### Elastic constant C33, formation energy and bulk modulus for a set of crystals that contain indium

This section reports elastic constant C33, formation energy and bulk modulus of 20 crystals that contain indium, computed with PBEsol in the unnamed code.

```
crystal    structure  C33 (GPa)  formation energy (eV/atom)  bulk modulus (GPa)
InPO4       I4_1/amd        397                       -2.04                 148
GaIn6P7           R3        130                       -0.23                  69
GaIn5P6         P3m1        140                       -0.22                  68
Ga2In5N7         R3m        284                       -0.10                 145
In3AsP2        I-4m2         88                       -0.20                  63
AlInIr6       P4/mmm        368                       -0.08                 291
GaIn5Sb6        P3m1         87                       -0.05                  43
Ga7In         I4/mmm         69                        0.04                  57
LiInSe2     I4_1/amd         68                       -0.78                  44
InAu       NiAs type        136                       -0.23                  90
Ga2In5Sb7        R3m         81                       -0.07                  44
InAu2         I4/mmm        238                       -0.16                 113
AlInSbAs        P3m1        111                       -0.17                  54
GaIn6As7          R3        107                       -0.21                  57
Ga2In5As7        R3m        112                       -0.21                  58
YIn3C3      P6_3/mmc        189                        0.47                 122
GaIn6Sb7          R3         81                       -0.08                  44
AlInPt6       P4/mmm        321                       -0.54                 239
In6BSb7           R3         87                        0.04                  47
InAg5          P-62m        179                       -0.05                 110
```

At the upper end of the elastic constant C33 range is InPO4 with 397 GPa. At the lower end is LiInSe2 with 68 GPa. There is a tendency for the elastic constant C33 to be higher in crystals whose bulk modulus is higher, with some exceptions.

A counterexample is Ga7In against GaIn5Sb6: its bulk modulus is higher (57 GPa against 43 GPa), but its elastic constant C33 of 69 GPa is lower than the 87 GPa of GaIn5Sb6. The same inconsistency appears for In3AsP2 relative to AlInSbAs. In3AsP2 has the higher bulk modulus (63 GPa vs. 54 GPa), whereas its elastic constant C33 is lower (88 GPa vs. 111 GPa). The mean elastic constant C33 is 267 GPa over the 3 crystals that contain aluminium and 145 GPa over all other entries. In the series GaIn6P7 130 GPa, GaIn6As7 107 GPa, GaIn6Sb7 81 GPa, where one element is replaced by the next heavier member of its group, the elastic constant C33 falls monotonically.